Values of mean nearest-neighbour distance and density calculated for crystals of space group P-3m1

Listed below are the mean nearest-neighbour distance and density of 9 crystals of space group P-3m1, as calculated with PET-OMat-S+D3(BJ) using UPET 0.3.1. The mean atomic mass depends only on the chemical formula and is therefore not a result of the calculations.

| crystal | mean nearest-neighbour distance (Å) | mean atomic mass (u) | density (g/cm³) |
|---|---|---|---|
| Sb2Se3 | 2.8316 | 96.1 | 5.9 |
| SrMg2As2 | 2.7638 | 57.2 | 3.9 |
| PtSn2Se6 | 2.6671 | 100.7 | 7.2 |
| Al2Se3 | 2.5062 | 58.2 | 4.6 |
| Zn2Ga2S5 | 2.4340 | 47.8 | 4.5 |
| ScInN2 | 2.2792 | 46.9 | 6.5 |
| ScF3 | 2.1135 | 25.5 | 3.5 |
| Mg2ZnO3 | 2.1104 | 27.0 | 4.7 |
| AlGaCu2O4 | 1.8856 | 36.0 | 5.7 |

In general, a higher mean atomic mass is accompanied by a larger mean nearest-neighbour distance. Counter to this tendency, the mean nearest-neighbour distance of AlGaCu2O4 (1.8856 Å) is smaller than that of ScF3 (2.1135 Å), even though the mean atomic mass of AlGaCu2O4 is higher (36.0 u vs 25.5 u). Of the crystals listed, Sb2Se3 has the largest mean nearest-neighbour distance (2.8316 Å) and AlGaCu2O4 the smallest mean nearest-neighbour distance (1.8856 Å).